Calculations with PBEsol in VASP gave the defect formation energy, outward shift of the neighbours, maximum shift of a host atom and density of states near the Fermi level of 10 carbon vacancies, which are collected in this table.

```
crystal	crystal structure	defect	defect formation energy (eV)	mean outward shift of neighbours (Å)	max. shift of a host atom (Å)	DOS within 0.4 eV of the Fermi level (states/eV per atom)
TiTa2C3	I4/mmm	C vacancy (next to 5 Ta and 1 Ti), cell of 29 atoms	0.5	0.08	0.087	0.31
HfTaC2	P4/mmm	C vacancy (next to 2 Hf and 4 Ta), cell of 31 atoms	0.8	0.10	0.131	0.24
Nb2W2C3	I4/mmm	C vacancy (next to 4 Nb and 2 W), cell of 34 atoms	0.5	-0.02	0.153	0.47
NbSiC2	R3m	C vacancy (next to 3 Nb and 1 Si), cell of 27 atoms	0.6	-0.08	0.170	0.39
LiC6	P6/mmm	C vacancy, −3% biaxial strain in the (0001) plane, cell of 41 atoms	4.6	0.02	1.274	0.15
Sc2CO	R-3m	C vacancy, cell of 27 atoms	0.8	0.09	0.092	0.18
ZrHf4C5	R-3m	C vacancy (site 3 of 3), cell of 29 atoms	1.1	0.10	0.101	0.15
ZrHfCN	R3m	C vacancy, cell of 27 atoms	1.7	0.09	0.096	0.26
Ta2Si3C5	R3m	C vacancy (site 2 of 5), cell of 39 atoms	0.9	-0.04	0.374	0.30
TaSiC2	P3m1	C vacancy (site 6 of 6), cell of 35 atoms	1.5	-0.06	0.401	0.31
```

Where the density of states near the Fermi level was higher, the outward shift of the neighbours was usually smaller. The tendency did not hold for the C vacancy in HfTaC2 and the C vacancy in LiC6. The C vacancy in HfTaC2 had a density of states near the Fermi level of 0.24 states/eV per atom and an outward shift of the neighbours of 0.10 Å, while the C vacancy in LiC6 had 0.15 states/eV per atom and 0.02 Å, so the higher density of states near the Fermi level came with the larger outward shift of the neighbours. A further exception was found for the C vacancy in Nb2W2C3 and the C vacancy in TaSiC2: the C vacancy in Nb2W2C3 had the higher density of states near the Fermi level (0.47 states/eV per atom against 0.31 states/eV per atom), yet its outward shift of the neighbours was larger than that of the C vacancy in TaSiC2 (−0.02 Å against −0.06 Å). Averaged over the 3 crystals that contain silicon, the outward shift of the neighbours was −0.06 Å. For the rest it was 0.07 Å.

Only neutral defects were considered, and their energies assumed exchange of atoms with the pure elements.